The minimum direct gaps in this table belong to 17 crystals that contain silicon and result from calculations with PBEsol in FLEUR. Unlike the other columns, the mean atomic mass comes from the chemical formula, not from a calculation.

```
crystal               mean atomic mass (u)  minimum direct gap (eV)
SiO2 (fluorite)                         20                      1.9
Si3N4 (Fd-3m)                           20                      3.3
TiSiO4 (Pmmm)                           23                      1.2
NaSi (C2/c)                             26                      1.2
Si3Ge3N8 (R-3m)                         30                      2.7
SiS2 (I-42d)                            31                      3.0
GeSiC2 (R3m)                            31                      2.6
Zn2SiO4 (Pbam)                          32                      2.3
ZrSiC2 (R3m)                            36                      1.0
Si2Ge (C2/m)                            43                      1.0
HfSiO4 (P-4m2)                          45                      2.3
SiGe (Pm)                               50                      0.4
SiGe (Cm)                               50                      0.9
Hf3SiO8 (Pmmm)                          58                      1.5
Sr2Si (antifluorite)                    68                      0.2
SiGe2Sn (I-42d)                         73                      0.4
Ru2SiGe (P2_1)                          76                      0.3
```

Sort the table by minimum direct gap, and the mean atomic mass mostly decreases along it. Compare SiS2 and SiO2: the minimum direct gap is 3.0 eV for SiS2 and 1.9 eV for SiO2, while the mean atomic mass is 31 u and 20 u. So SiS2 has the larger minimum direct gap but a higher mean atomic mass. You find a further exception in Zn2SiO4 and TiSiO4. Although Zn2SiO4 has the larger minimum direct gap, 2.3 eV compared with 1.2 eV for TiSiO4, its mean atomic mass of 32 u is higher than the 23 u of TiSiO4.